For 11 films with (001) faces I calculated the surface energy and electron affinity with PBEsol, using the unnamed plane-wave code, and collected the results in the table below.

```
crystal	crystal structure	film	surface energy (J/m²)	electron affinity (eV)
Na3SbSe4(001)	I-43m	14.8 Å	0.2	4.54
GeN2(001)	Pa-3	9.4 Å	1.8	3.89
LiAgF4(001)	P2_1/c	4.0 Å	0.2	6.51
GaCl2(001)	Pnna	4.7 Å	0.0	2.90
ZrSiO4(001)	I4_1/a	5.2 Å	1.1	3.24
Th2CeO6(001)	Immm	11.7 Å	1.3	2.75
MgH2(001)	rutile	4.5 Å	0.9	2.05
LiBr(001)	rock salt	13.5 Å	0.1	1.66
LaAs2(001)	P2_1/c	20.3 Å	1.0	3.47
LuGaO3(001)	C2/m	11.9 Å	1.6	4.83
LiAlO2(001)	P4_12_12	14.1 Å	1.7	2.45
```

In this set, GeN2(001) has the highest surface energy, 1.8 J/m², and GaCl2(001) the lowest, 0.0 J/m². There is no clear trend linking surface energy and electron affinity among the entries here. The 4 crystals that contain oxygen have a mean surface energy of 1.4 J/m², and the rest have a mean of 0.6 J/m².